The density and lattice parameter a shown below were not measured but calculated, with PBE in VASP, for 7 crystals of space group Fd-3m that contain sulfur.

```
crystal  density (g/cm³)  a (Å)
HfS2               5.766  10.38
CsOs2S6            5.210  12.16
RbOs2S6            4.957  12.08
KOs2S6             4.682  12.02
Fe3S4              4.615   9.48
Zn3S4              4.055  10.20
TiS2               3.145   9.82
```

If we sort the table by lattice parameter a, CsOs2S6 comes out on top with 12.16 Å, and Fe3S4 sits at the bottom with 9.48 Å. There is a clear trend between the density and the lattice parameter a. On the whole, the crystals with a higher density also show a larger lattice parameter a. We should not expect the rule to hold for every pair. For HfS2 and RbOs2S6, the density values are 5.766 g/cm³ and 4.957 g/cm³, so HfS2 has the higher one, but the lattice parameter a values are 10.38 Å and 12.08 Å, and the lattice parameter a of HfS2 is smaller.

As a rule, volumes from PBE are slightly larger than measured values, so the densities are a little too low.